Here are 11 point defects in crystals that contain phosphorus, each with its substitution energy, maximum gap near the Fermi level and change in volume per atom. The numbers come from calculations with PBEsol, run in GPAW.

| crystal | crystal structure | defect | substitution energy (eV) | max. gap near the Fermi level (eV) | change in volume (%) |
|---|---|---|---|---|---|
| PH4F | P6_3mc | Se-doped, cell of 36 atoms | 4.905 | 4.008 | 7.6 |
| KMgP | P4/nmm | Sr-doped, cell of 24 atoms | 0.500 | 1.554 | −0.3 |
| AlP | wurtzite | Ge-doped, cell of 36 atoms | 2.436 | 1.519 | 0.9 |
| AlInP2 | R3m | S-doped, cell of 28 atoms | 0.324 | 1.160 | 0.1 |
| Al2AsP | R3m | Cd-doped, cell of 28 atoms | 1.748 | 1.111 | 1.1 |
| Al2InAsP2 | Imm2 | Sn-doped, cell of 30 atoms | 1.069 | 1.010 | 0.2 |
| AlIn3P4 | R3m | Zn-doped, cell of 32 atoms | 1.279 | 0.994 | −0.4 |
| AlGa3P4 | Amm2 | Ge-doped, cell of 32 atoms | 1.576 | 0.960 | 0.8 |
| Y2PF3 | Cmmm | Si-doped, cell of 24 atoms | 2.520 | 0.539 | 2.0 |
| Al2SbP | P-4m2 | Si-doped, cell of 32 atoms | 1.417 | 0.438 | −0.7 |
| B5Sb2AsP2 | R3m | Bi-doped, cell of 30 atoms | 1.215 | 0.256 | 0.9 |

The substitution energy spans a range from 0.324 eV for S-doped AlInP2 to 4.905 eV for Se-doped PH4F. Crystals with a larger change in volume per atom tend to have a higher substitution energy as well. The tendency does not hold for S-doped AlInP2 and Si-doped Al2SbP. Of the two, S-doped AlInP2 has the larger change in volume per atom, at 0.1 % compared with −0.7 %. But its substitution energy of 0.324 eV is lower than the 1.417 eV of Si-doped Al2SbP. The mean substitution energy comes to 0.891 eV for the 3 crystals that contain indium. It comes to 2.040 eV for all the others. The defects carry no charge. Their energies refer to atoms exchanged with the pure elements.